Crystals of two elements, with calculated shortest interatomic distance and volume per atom

Calculations with PBE in the unnamed code gave the shortest interatomic distance and volume per atom shown here. The table contains 12 crystals of two elements. With PBE, volumes are usually a little too large. This makes the densities a little too low.

\begin{tabular}{lrrr}
\hline
crystal & structure & shortest distance (Å) & volume per atom (Å³) \\
\hline
Li3N & P6/mmm & 1.93 & 11.1 \\
GaN & Pm-3n & 1.97 & 14.4 \\
MnSi & P2\_13 & 2.28 & 11.5 \\
CeO2 & fluorite & 2.37 & 13.6 \\
Fe2Si & P-3m1 & 2.37 & 10.8 \\
FeGe & P2\_13 & 2.37 & 12.7 \\
SnS2 & rutile & 2.54 & 24.4 \\
TiBr3 & ReO3 type & 2.57 & 34.0 \\
Ga2Pt & cubic Laves & 2.59 & 16.4 \\
ZrGe & Pnma & 2.67 & 19.0 \\
NaCl & rock salt & 2.85 & 23.1 \\
NaI & rock salt & 3.26 & 34.8 \\
\hline
\end{tabular}

Among these crystals, the shortest interatomic distance is largest for NaI (3.26 Å). It is smallest for Li3N (1.93 Å). Crystals with a larger volume per atom mostly have a larger shortest interatomic distance as well. This is a tendency, and exceptions occur. GaN and Fe2Si form an exception. The volume per atom of GaN is 14.4 Å³, against 10.8 Å³ for Fe2Si. The shortest interatomic distance of GaN is 1.97 Å, which is smaller than the 2.37 Å of Fe2Si.